# The volume per atom, formation energy and minimum direct gap of crystals of space group R-3m

We collect here the volume per atom, formation energy and minimum direct gap of 12 crystals of space group R-3m. PBE calculations in VASP 6.6.1 provide every value.

```
crystal,volume per atom (Å³),formation energy (eV/atom),minimum direct gap (eV)
Rb2CdSe2O6,18.2,-1.2850,3.64
CaMgS2,20.5,-1.7665,3.52
BaCaS2,28.2,-2.0694,2.52
Sc3InN4,11.9,-1.3341,1.65
Sc3Al4InN8,10.2,-1.1866,1.41
Y3AlN4,13.2,-1.4473,1.21
Sc6InN7,11.7,-1.5826,1.18
Ge5SnN8,10.8,0.1466,1.03
TaCuN2,12.6,-0.5486,0.84
Pb5SeS4,27.7,-0.5477,0.47
SnPb4S5,26.7,-0.5144,0.27
TlBiSe2,30.8,-0.4504,0.24
```

At the top of the range in volume per atom stands TlBiSe2 with 30.8 Å³. At the bottom stands Sc3Al4InN8 with 10.2 Å³. We find no clear connection between the volume per atom and the minimum direct gap among these crystals.